Calculated density and mean nearest-neighbour distance of crystals of space group P4/nmm

This table covers 16 crystals of space group P4/nmm. Their density and mean nearest-neighbour distance were calculated with HSE06 using the unnamed code.

| crystal | density (g/cm³) | mean nearest-neighbour distance (Å) |
|---|---|---|
| NiPtGe | 13.445 | 2.381 |
| TaWGe | 14.857 | 2.632 |
| InBi | 8.784 | 3.102 |
| YCuSeO | 6.231 | 2.373 |
| ZrNiGe2 | 7.626 | 2.565 |
| TaCrN | 12.552 | 2.104 |
| CrWAsO | 7.740 | 2.276 |
| TaNbAl6 | 5.761 | 2.709 |
| CrWPO | 7.160 | 2.213 |
| TaVSi | 9.373 | 2.478 |
| TaAlN | 9.211 | 2.325 |
| CoNiPt4 | 17.418 | 2.665 |
| ZrTaN | 11.030 | 2.126 |
| Cu2Sn | 8.478 | 2.610 |
| LaZnPO | 5.730 | 2.425 |
| CrWSbO | 7.937 | 2.362 |

Between TaCrN, at 2.104 Å, and InBi, at 3.102 Å, lie all other mean nearest-neighbour distances of the table. In this set, the density does not follow the mean nearest-neighbour distance in any recognizable way.

With each step down the group, the mean nearest-neighbour distance increases: CrWPO 2.213 Å, CrWAsO 2.276 Å, CrWSbO 2.362 Å. Similar mean nearest-neighbour distance does not imply similar density: NiPtGe (2.381 Å, 13.445 g/cm³) and YCuSeO (2.373 Å, 6.231 g/cm³) show this. Not all of these crystals need exist outside of calculations, since calculations of this kind do not show whether they can be made.